Point defects in crystals that contain oxygen: maximum atomic spin moment and maximum gap near the Fermi level

Calculations with r2SCAN+D3(BJ) in the unnamed plane-wave code gave the maximum atomic spin moment and maximum gap near the Fermi level shown here for 6 point defects in crystals that contain oxygen. Lattice parameters and atomic positions come from an earlier relaxation with HSE06.

| crystal | crystal structure | defect | max. spin moment of an atom (μB) | max. gap near the Fermi level (eV) |
|---|---|---|---|---|
| LiNbO3 | R3c | Se-doped, cell of 40 atoms | 0.15 | 2.039 |
| KZn2BBr2O3 | R32 | As-doped, cell of 36 atoms | 0.25 | 1.864 |
| InAgSe2O8 | C2/m | F-doped, cell of 48 atoms | 0.39 | 1.499 |
| CaAl2O4 | P2_1/m | Ag-doped, cell of 28 atoms | 0.45 | 3.678 |
| CaTa4O11 | P6_322 | P-doped, cell of 32 atoms | 0.53 | 1.347 |
| SrRuTeO6 | P312 | O vacancy, cell of 26 atoms | 1.26 | 0.644 |

The table shows a tendency for the maximum gap near the Fermi level to be smaller in crystals whose maximum atomic spin moment is larger. An exception is Ag-doped CaAl2O4: its maximum atomic spin moment is larger than that of As-doped KZn2BBr2O3 (0.45 μB against 0.25 μB), but its maximum gap near the Fermi level is larger (3.678 eV against 1.864 eV). Se-doped LiNbO3 has the smallest maximum atomic spin moment in the table, at 0.15 μB. The largest maximum atomic spin moment, 1.26 μB, is found for the O vacancy in SrRuTeO6.